Please find below the transverse speed of sound, minimum optical phonon frequency and mean nearest-neighbour distance of 13 crystals of space group Cmcm, which I calculated with PBEsol in the unnamed plane-wave code.

| crystal | transverse speed of sound (km/s) | min. optical phonon at Γ (cm⁻¹) | mean nearest-neighbour distance (Å) |
|---|---|---|---|
| TlAg2I3 | 1.058 | 18.2 | 2.93 |
| RbAg2I3 | 1.082 | 18.9 | 2.97 |
| ZrPb2 | 1.761 | 44.6 | 3.08 |
| ThRbCuS3 | 1.843 | 41.8 | 2.56 |
| ScZnAu | 2.037 | 64.0 | 2.73 |
| CaTeO4 | 2.217 | 35.0 | 1.91 |
| V3Mo | 2.470 | 181.7 | 2.55 |
| CaSeO4 | 2.728 | 46.4 | 1.77 |
| Ni2W | 2.771 | 129.6 | 2.51 |
| ScZnNi | 2.953 | 116.8 | 2.54 |
| NiMoO4 | 3.008 | 112.4 | 1.81 |
| CaRuO3 | 3.869 | 90.4 | 2.04 |
| TiV2C | 4.537 | 186.3 | 2.20 |

Of the crystals in the table, TiV2C has the highest transverse speed of sound, at 4.537 km/s, and TlAg2I3 has the lowest transverse speed of sound, at 1.058 km/s. Crystals with a higher transverse speed of sound tend, on the whole, to have a higher minimum optical phonon frequency as well. This does not hold for CaRuO3 and V3Mo. The transverse speed of sound of CaRuO3 is higher, at 3.869 km/s against 2.470 km/s, but its minimum optical phonon frequency is lower, at 90.4 cm⁻¹ against 181.7 cm⁻¹. Another exception is CaTeO4, whose transverse speed of sound of 2.217 km/s is higher than that of ZrPb2 (1.761 km/s), while its minimum optical phonon frequency (35.0 cm⁻¹) is nonetheless lower than the value for ZrPb2 (44.6 cm⁻¹).